**The density of states near the Fermi level and substitution energy of point defects in crystals that contain hafnium**

The table below lists the density of states near the Fermi level and substitution energy of 8 point defects in crystals that contain hafnium, all calculated with PBE in VASP 6.6.1.

| crystal | crystal structure | defect | DOS within 0.4 eV of the Fermi level (states/eV per atom) | substitution energy (eV) |
|---|---|---|---|---|
| Hf5C2N3 | C2/m | B-doped, cell of 30 atoms | 0.220 | 2.3 |
| Hf2Al4C5 | R-3m | Mo-doped, cell of 33 atoms | 0.191 | 2.3 |
| Hf2S | P6_3/mmc | Cl-doped, cell of 24 atoms | 0.500 | 1.8 |
| Hf5NbCN5 | P3m1 | V-doped, cell of 36 atoms | 0.315 | 1.6 |
| HfFe2 | cubic Laves | Mo-doped, cell of 24 atoms | 0.854 | 0.7 |
| HfNi3 | P6_3/mmc | Zr-doped, cell of 24 atoms | 0.382 | 0.2 |
| ZrHf2C3 | Immm | S-doped, cell of 30 atoms | 0.161 | -0.8 |
| HfTi2N3 | P2/m | O-doped, cell of 24 atoms | 0.422 | -1.5 |

The density of states near the Fermi level and the substitution energy show no obvious connection across these crystals. The highest density of states near the Fermi level in the table belongs to Mo-doped HfFe2, at 0.854 states/eV per atom, and the lowest to S-doped ZrHf2C3, at 0.161 states/eV per atom. The mean density of states near the Fermi level is 0.222 states/eV per atom among the 4 crystals that contain carbon and 0.539 states/eV per atom among those that do not.